Band gap, formation energy and lattice parameter a of crystals of space group P6_3/mmc

Each row gives the band gap, formation energy and lattice parameter a of one of 10 crystals of space group P6_3/mmc, as calculated with HSE06 in the unnamed plane-wave code.

| crystal | band gap (eV) | formation energy (eV/atom) | a (Å) |
|---|---|---|---|
| ScIn3C3 | 1.11 | 0.49 | 3.646 |
| LuIn3C3 | 0.99 | 0.46 | 3.685 |
| YIn3C3 | 1.10 | 0.44 | 3.710 |
| ScGa3C3 | 1.09 | 0.00 | 3.367 |
| AlP | 0.00 | -0.42 | 4.048 |
| ScAl3C3 | 0.75 | -0.49 | 3.340 |
| LaN | 1.21 | -1.34 | 4.285 |
| YN | 1.68 | -1.74 | 4.009 |
| Na2CO3 | 4.99 | -1.78 | 5.218 |
| Li2CO3 | 5.77 | -1.81 | 4.879 |

The largest lattice parameter a in the table belongs to Na2CO3 (5.218 Å), the smallest to ScAl3C3 (3.340 Å). On the whole, as lattice parameter a rises, formation energy falls, with some departures. LuIn3C3 and ScAl3C3 do not fit. The lattice parameter a is larger for LuIn3C3 (3.685 Å against 3.340 Å), while the formation energy of LuIn3C3 is higher (0.46 eV/atom against -0.49 eV/atom). Mean lattice parameter a: 3.451 Å for the 3 crystals that contain scandium, 4.262 Å for the rest. Replacing one element by the next one down its group raises the lattice parameter a each time: ScAl3C3 3.340 Å, ScGa3C3 3.367 Å, ScIn3C3 3.646 Å.